**Calculated Young's modulus, maximum zone-centre phonon frequency without LO shift and elastic constant C44 of crystals of two elements**

This table holds the Young's modulus, maximum zone-centre phonon frequency without LO shift and elastic constant C44 of 15 crystals of two elements. All values were computed in the unnamed plane-wave code at the PBEsol level.

```
crystal	Young's modulus (GPa)	max. phonon at Γ, no LO shift (cm⁻¹)	C44 (GPa)
Cr3B2 (P4/mbm)	532	777.8	238.5
Si7Sn3 (R3m)	103	470.4	39.0
Al2Co (I4/mmm)	183	465.9	148.5
NbCo2 (cubic Laves)	335	367.1	149.5
AlW3 (Pm-3n)	384	352.4	125.7
Mg3P2 (P-3m1)	78	337.4	33.0
W4Mo3 (I4/mmm)	367	264.8	127.8
Nb2W3 (I4/mmm)	281	256.2	94.0
Nb5W2 (I4/mmm)	163	241.0	41.5
In3Co (P6_3/mmc)	16	227.4	3.9
Hf2Co (I4/mcm)	94	226.7	35.0
Ag5Pt3 (R-3m)	141	206.6	36.7
Ta8Pt (I4/mmm)	220	183.6	85.5
In6Rh (P4/mmm)	15	170.8	2.5
Cd2Ge (antifluorite)	31	128.2	12.4
```

No crystal here has a maximum zone-centre phonon frequency without LO shift above that of Cr3B2, which is 777.8 cm⁻¹, and none has one below that of Cd2Ge, which is 128.2 cm⁻¹. In most cases a crystal whose elastic constant C44 is higher than another's also has a maximum zone-centre phonon frequency without LO shift that is higher. W4Mo3 and Si7Sn3 go the other way. Although the elastic constant C44 of W4Mo3 is higher (127.8 GPa versus 39.0 GPa), its maximum zone-centre phonon frequency without LO shift of 264.8 cm⁻¹ is lower than the 470.4 cm⁻¹ found for Si7Sn3.